### Computed surface energy relative to the bulk and H2 and minimum direct gap across films that contain silicon

Using SIESTA and PBEsol, we calculated the surface energy relative to the bulk and H2 and minimum direct gap of 10 films that contain silicon, and the table that follows lists them for each crystal.

| crystal | crystal structure | film | surface energy against bulk and H2 (J/m²) | minimum direct gap (eV) |
|---|---|---|---|---|
| Si4Ge(100) | C2/m | 11.3 Å, H-capped | 0.21 | 1.098 |
| SiGe3(11-20) | P3m1 | 11.9 Å, H-capped | 0.20 | 1.147 |
| Si2Ge3Sn(100) | I-4m2 | 6.1 Å, H-capped | 0.19 | 1.085 |
| SiSn(100) | Pmm2 | 6.3 Å, H-capped | 0.18 | 1.399 |
| Si3GeSn2(100) | Imm2 | 8.2 Å, H-capped | 0.17 | 0.917 |
| SiGe2Sn(11-20) | R3m | 8.2 Å, H-capped | 0.15 | 1.215 |
| Si3Ge(11-20) | R3m | 7.8 Å, H-capped | 0.13 | 1.120 |
| Si3Sn(100) | Pmma | 4.0 Å, H-capped | 0.11 | 1.855 |
| Si3Ge2Sn(11-20) | P3m1 | 4.0 Å, H-capped | 0.11 | 2.014 |
| SiGeSn2(11-20) | P3m1 | 6.4 Å, H-capped | 0.09 | 1.880 |

Crystals with a higher surface energy relative to the bulk and H2 tend to have a smaller minimum direct gap. Contrary to this tendency, SiGe3(11-20) has a higher surface energy relative to the bulk and H2 than Si3GeSn2(100) (0.20 J/m² against 0.17 J/m²), while its minimum direct gap is larger (1.147 eV against 0.917 eV). If we split the table into the 7 crystals that contain tin and the remaining ones, the mean minimum direct gap is 1.481 eV for the first group and 1.122 eV for the second.